Table of ionisation energy and band gap for films that contain selenium

Here are 7 films that contain selenium. The columns show ionisation energy and band gap. These are calculated values. The method is PBE+D3(BJ), and the program is GPAW. These calculations used fixed structures. They had been relaxed earlier with r2SCAN.

```
crystal           crystal structure    film  ionisation energy (eV)  band gap (eV)
TlCuSe2(110)                  I-42d   6.2 Å                    4.94            0.2
CdSe(10-10)                wurtzite   3.8 Å                    5.53            1.9
Na4SeS(101)                  P4/mmm  11.5 Å                    3.99            2.3
Zn2CdSeS2(11-20)               P3m1   3.9 Å                    6.00            2.4
MgCdSe2(11-20)                  R3m   4.3 Å                    6.11            2.7
MgSe(110)               zinc blende  12.6 Å                    6.24            2.7
BeSe(110)               zinc blende  20.1 Å                    5.85            4.2
```

The ionisation energy and the band gap tend to rise together. A higher ionisation energy usually comes with a larger band gap. Some crystals may not follow. Not every pair fits. MgCdSe2(11-20) has the higher ionisation energy, 6.11 eV compared with 5.85 eV for BeSe(110). Its band gap, 2.7 eV, is smaller than the 4.2 eV of BeSe(110).